**Crystals of space group P-43m that contain sulfur: calculated density, band gap and lattice parameter a**

For 7 crystals of space group P-43m that contain sulfur I calculated the density, band gap and lattice parameter a with r2SCAN+rVV10, using VASP 6.6.1. The results are in the table. The mean atomic mass was derived from the formula rather than from the runs.

```
crystal  density (g/cm³)  mean atomic mass (u)  band gap (eV)  a (Å)
Be4SeS3              2.9                 26.40           3.05   4.94
Zn4SeS3              4.5                 54.58           2.40   5.44
Zn4TeS3              4.7                 60.66           1.66   5.55
Cu4SO                5.3                 50.37           1.43   4.55
Hg4SeS3              7.6                122.19           0.00   5.97
Cd4SeS3              5.0                 78.10           1.34   5.92
Zn4Te3S              5.4                 84.55           1.51   5.91
```

In terms of lattice parameter a, Hg4SeS3 was at the top with 5.97 Å and Cu4SO at the bottom with 4.55 Å. Crystals with a higher mean atomic mass mostly had a larger lattice parameter a as well.

Cu4SO and Be4SeS3 did not fit this. The mean atomic mass of Cu4SO was higher (50.37 u against 26.40 u), but its lattice parameter a was smaller, 4.55 Å against 4.94 Å. Down one group, the lattice parameter a increased at each step, as the series Zn4SeS3 5.44 Å, Cd4SeS3 5.92 Å, Hg4SeS3 5.97 Å showed.